Calculated values of bulk modulus, minimum optical phonon frequency, shear modulus and elastic constant C11 are reported here for 9 crystals of space group P-3m1. All calculations used PET-OMat-S as implemented in UPET.

| crystal | bulk modulus (GPa) | min. optical phonon at Γ (cm⁻¹) | shear modulus (GPa) | C11 (GPa) |
|---|---|---|---|---|
| BaPb2S3 | 47.0 | 30.68 | 26 | 79.67 |
| PdPtTe2 | 97.0 | 51.03 | 19 | 130.69 |
| AlSb2P3 | 82.0 | -114.92 | 43 | 135.79 |
| TlIr2Sn2 | 114.0 | 54.56 | 31 | 160.32 |
| TiMnP2 | 125.4 | 220.29 | 84 | 183.80 |
| Ta4V6SiSn | 181.4 | 81.26 | 70 | 259.26 |
| FeCoSi | 195.9 | 183.01 | 77 | 341.34 |
| TiNb3Al2Ru6 | 216.6 | 94.71 | 102 | 351.52 |
| Ta2NbC3 | 304.3 | 86.09 | 174 | 523.78 |

TiMnP2 has the highest minimum optical phonon frequency, at 220.29 cm⁻¹. AlSb2P3 has the lowest, at -114.92 cm⁻¹. The data show a tendency for minimum optical phonon frequency to increase with bulk modulus: entries with a higher bulk modulus mostly have a higher minimum optical phonon frequency. Ta2NbC3 and TiMnP2 do not follow this tendency. Ta2NbC3 has the higher bulk modulus (304.3 GPa against 125.4 GPa), but its minimum optical phonon frequency is lower (86.09 cm⁻¹ against 220.29 cm⁻¹).

Negative entries in the phonon frequency table denote imaginary frequencies. Where one appears, the structure is not stable in the form given.